For 7 crystals with the half-Heusler structure, the elastic constant C11, linear thermal expansion coefficient at 300 K, lattice parameter a and heat capacity at 300 K were calculated with PET-OMAD-S using UPET, and the results are given below.

```
crystal  C11 (GPa)  linear thermal expansion at 300 K (×10⁻⁶/K)   a (Å)  isobaric heat capacity at 300 K (J/(K·mol of atoms))
LiInGe       80.12                                         20.2  6.2911                                                  24.0
LiInSi       86.94                                         17.7  6.2062                                                  23.1
LiZnAs      103.32                                         17.3  5.8788                                                  23.1
MgPtSb      134.56                                         13.2  6.2752                                                  24.2
HfPdPb      162.59                                         10.5  6.3663                                                  24.6
NbRuSb      251.40                                          6.8  6.1221                                                  23.7
ZrCoAs      263.92                                          6.7  5.7814                                                  23.2
```

The ordering by linear thermal expansion coefficient at 300 K was exactly the reverse of the ordering by elastic constant C11. Of all entries, the elastic constant C11 of ZrCoAs was highest (263.92 GPa), and that of LiInGe was lowest (80.12 GPa). The 3 crystals that contain lithium had a mean elastic constant C11 of 90.13 GPa, the others one of 203.12 GPa.